## Worked example: maximum zone-centre phonon frequency without LO shift, bulk modulus and longitudinal speed of sound of crystals of two elements

This table gives calculated values of maximum zone-centre phonon frequency without LO shift, bulk modulus and longitudinal speed of sound for 14 crystals of two elements. The calculations were done with PET-OMat-S in UPET.

```json
[
  {"crystal": "CdTe (wurtzite)", "max. phonon at Γ, no LO shift (cm⁻¹)": 134.26, "bulk modulus (GPa)": 32.3, "longitudinal speed of sound (km/s)": 3.00},
  {"crystal": "CdSb2 (Pna2_1)", "max. phonon at Γ, no LO shift (cm⁻¹)": 167.71, "bulk modulus (GPa)": 30.1, "longitudinal speed of sound (km/s)": 3.06},
  {"crystal": "Ta7W (P2/m)", "max. phonon at Γ, no LO shift (cm⁻¹)": 153.60, "bulk modulus (GPa)": 195.2, "longitudinal speed of sound (km/s)": 3.85},
  {"crystal": "CoCu2 (fluorite)", "max. phonon at Γ, no LO shift (cm⁻¹)": 249.67, "bulk modulus (GPa)": 107.7, "longitudinal speed of sound (km/s)": 4.06},
  {"crystal": "GdPt5 (P6/mmm)", "max. phonon at Γ, no LO shift (cm⁻¹)": 229.02, "bulk modulus (GPa)": 179.7, "longitudinal speed of sound (km/s)": 4.08},
  {"crystal": "Cu7Au (Fm-3m)", "max. phonon at Γ, no LO shift (cm⁻¹)": 246.32, "bulk modulus (GPa)": 142.5, "longitudinal speed of sound (km/s)": 4.36},
  {"crystal": "Nb3W5 (R32)", "max. phonon at Γ, no LO shift (cm⁻¹)": 269.67, "bulk modulus (GPa)": 231.3, "longitudinal speed of sound (km/s)": 4.75},
  {"crystal": "Ti3Zn (Pmm2)", "max. phonon at Γ, no LO shift (cm⁻¹)": 237.53, "bulk modulus (GPa)": 100.8, "longitudinal speed of sound (km/s)": 4.98},
  {"crystal": "CoCu2 (C2/m)", "max. phonon at Γ, no LO shift (cm⁻¹)": 272.79, "bulk modulus (GPa)": 156.5, "longitudinal speed of sound (km/s)": 5.17},
  {"crystal": "LuAl3 (Cu3Au type)", "max. phonon at Γ, no LO shift (cm⁻¹)": 271.66, "bulk modulus (GPa)": 79.0, "longitudinal speed of sound (km/s)": 5.33},
  {"crystal": "Ta3Si5 (Pmmm)", "max. phonon at Γ, no LO shift (cm⁻¹)": 403.18, "bulk modulus (GPa)": 165.3, "longitudinal speed of sound (km/s)": 5.64},
  {"crystal": "NiRu2 (P-62m)", "max. phonon at Γ, no LO shift (cm⁻¹)": 260.55, "bulk modulus (GPa)": 258.2, "longitudinal speed of sound (km/s)": 6.08},
  {"crystal": "Al2Co (antifluorite)", "max. phonon at Γ, no LO shift (cm⁻¹)": 315.15, "bulk modulus (GPa)": 117.2, "longitudinal speed of sound (km/s)": 6.53},
  {"crystal": "ZrB2 (P6/mmm)", "max. phonon at Γ, no LO shift (cm⁻¹)": 748.05, "bulk modulus (GPa)": 226.5, "longitudinal speed of sound (km/s)": 9.30}
]
```

The maximum zone-centre phonon frequency without LO shift and the longitudinal speed of sound tend to rise together in this table, although not without exception. Compared with NiRu2, CoCu2 (C2/m) has the higher maximum zone-centre phonon frequency without LO shift (272.79 cm⁻¹ against 260.55 cm⁻¹), yet its longitudinal speed of sound of 5.17 km/s is lower than the 6.08 km/s of NiRu2. The highest longitudinal speed of sound in this table is that of ZrB2, 9.30 km/s, while the lowest is that of CdTe, 3.00 km/s.